Computed bulk modulus and volume per atom for a set of crystals of space group P-6m2 that contain silver

For 12 crystals of space group P-6m2 that contain silver, the table reports bulk modulus and volume per atom as obtained from calculations with PBEsol. These calculations were carried out in VASP 6.6.1.

\begin{tabular}{lrr}
\hline
crystal & bulk modulus (GPa) & volume per atom (Å³) \\
\hline
Ba2Ag2BiAs & 45 & 29.39 \\
BaAgAs & 53 & 26.83 \\
InAg2Sb & 76 & 22.36 \\
Mg2Cd3Ag3 & 78 & 18.41 \\
CdAgHCO3 & 82 & 11.93 \\
Ag2AuSn & 98 & 18.78 \\
Cu2AgSb & 100 & 17.37 \\
CuAgBi2O4 & 103 & 17.63 \\
CoAg2Sn2 & 112 & 18.31 \\
GaAg2Au & 121 & 16.56 \\
Ag3Pd & 136 & 16.05 \\
CoCu2Ag & 159 & 12.63 \\
\hline
\end{tabular}

In most cases, a larger volume per atom goes with a lower bulk modulus. One exception concerns CoAg2Sn2 and CdAgHCO3. Of the two, CoAg2Sn2 has the larger volume per atom, at 18.31 Å³ compared with 11.93 Å³. Its bulk modulus of 112 GPa is nevertheless higher than the 82 GPa found for CdAgHCO3. At 29.39 Å³, the volume per atom of Ba2Ag2BiAs is the largest in the set. At 11.93 Å³, that of CdAgHCO3 is the smallest.